Below you will find 8 films that contain sulfur. Their band gap and ionisation energy were calculated with HSE06@PBE, and GPAW was the program used. As a preparation step, all crystal structures were relaxed with PBEsol.

\begin{tabular}{lrrrr}
\hline
crystal & crystal structure & film & band gap (eV) & ionisation energy (eV) \\
\hline
PbS(110) & rock salt & 8.3 Å & 1.93 & 5.0 \\
ZrS2(001) & P2\_1/c & 12.4 Å & 2.02 & 5.9 \\
Pb2SeS(11-20) & P3m1 & 7.6 Å & 2.11 & 5.0 \\
Na3LiS4(11-20) & P-6m2 & 6.5 Å & 2.30 & 4.8 \\
BaSeS(010) & Cc & 4.8 Å & 2.77 & 5.9 \\
Mg3Te2S(11-20) & P3m1 & 10.9 Å & 3.08 & 6.2 \\
ZnBeTeS(010) & Cm & 3.9 Å & 3.95 & 6.4 \\
BaCSNCl(010) & P2\_1/m & 11.4 Å & 5.16 & 6.3 \\
\hline
\end{tabular}

One trend stands out: when the ionisation energy is higher, the band gap is in most cases larger too. Exceptions do occur, such as ZrS2(001) compared with Na3LiS4(11-20). With 5.9 eV against 4.8 eV, ZrS2(001) has the higher ionisation energy, but its band gap (2.02 eV) is smaller than that of Na3LiS4(11-20) (2.30 eV). A quick scan shows that the band gap ranges from 1.93 eV for PbS(110) up to 5.16 eV for BaCSNCl(010).